In the following table, 13 point defects in crystals that contain aluminium are compared by their maximum atomic spin moment and gap between filled and empty levels. These values come from calculations with PBE in VASP 6.6.1. A separate method, r2SCAN, was used to relax the crystal structures before these calculations were made.

| crystal | crystal structure | defect | max. spin moment of an atom (μB) | gap between filled and empty levels (eV) |
|---|---|---|---|---|
| Al3GaO6 | Cm | N-doped, cell of 40 atoms | 0.46 | 0.643 |
| YAlO3 | R32 | Ge-doped, cell of 40 atoms | 0.31 | 0.245 |
| SrLaAlO4 | I4mm | Pb-doped, cell of 35 atoms | 0.27 | 0.206 |
| ScAlO3 | R3c | 12.5% Pb | 0.27 | 0.204 |
| AlN | wurtzite | Al interstitial, cell of 49 atoms | 0.04 | 0.124 |
| Sc2AlGaO6 | Cm | Cl-doped, cell of 40 atoms | 0.31 | 0.057 |
| Al2InN3 | Cm | far pair of C dopants, cell of 36 atoms | 0.30 | 0.040 |
| AlBO3 | R-3c | Zn-doped, cell of 40 atoms | 0.08 | 0.000 |
| Al2CoO4 | spinel | Co vacancy, cell of 55 atoms | 2.67 | 0.000 |
| AlGa3O6 | R3 | Al vacancy, cell of 39 atoms | 0.42 | 0.000 |
| Mg2Al3GaO8 | R-3m | Al vacancy, cell of 27 atoms | 0.45 | 0.000 |
| AlGa2InO6 | R3 | Hg-doped, cell of 40 atoms | 0.18 | 0.000 |
| AlGaO3 | R3c | Al vacancy, cell of 39 atoms | 0.43 | 0.000 |

Knowing the maximum atomic spin moment of a crystal here does not say much about its gap between filled and empty levels.